Below, the band gaps of 9 crystals of space group I-42d are shown. These values were obtained from LDA calculations in Quantum ESPRESSO. Before these calculations, the structures had been relaxed with PBE. The mean atomic mass is not a result of the calculations. It follows from the formula.

<table>
<tr><th>crystal</th><th>mean atomic mass (u)</th><th>band gap (eV)</th></tr>
<tr><td>YCuS2</td><td>54.14</td><td>1.345</td></tr>
<tr><td>CrS2</td><td>38.71</td><td>0.000</td></tr>
<tr><td>VS2</td><td>38.35</td><td>0.000</td></tr>
<tr><td>AlCuS2</td><td>38.66</td><td>1.479</td></tr>
<tr><td>CuInS2</td><td>60.62</td><td>0.000</td></tr>
<tr><td>GaInN2</td><td>53.14</td><td>0.340</td></tr>
<tr><td>AlAgSe2</td><td>73.20</td><td>0.854</td></tr>
<tr><td>AgGaS2</td><td>60.43</td><td>0.617</td></tr>
<tr><td>GaCuS2</td><td>49.35</td><td>0.437</td></tr>
</table>

Between band gap and mean atomic mass, no clear connection appears in this table.

Band gaps calculated with LDA are usually smaller than measured ones.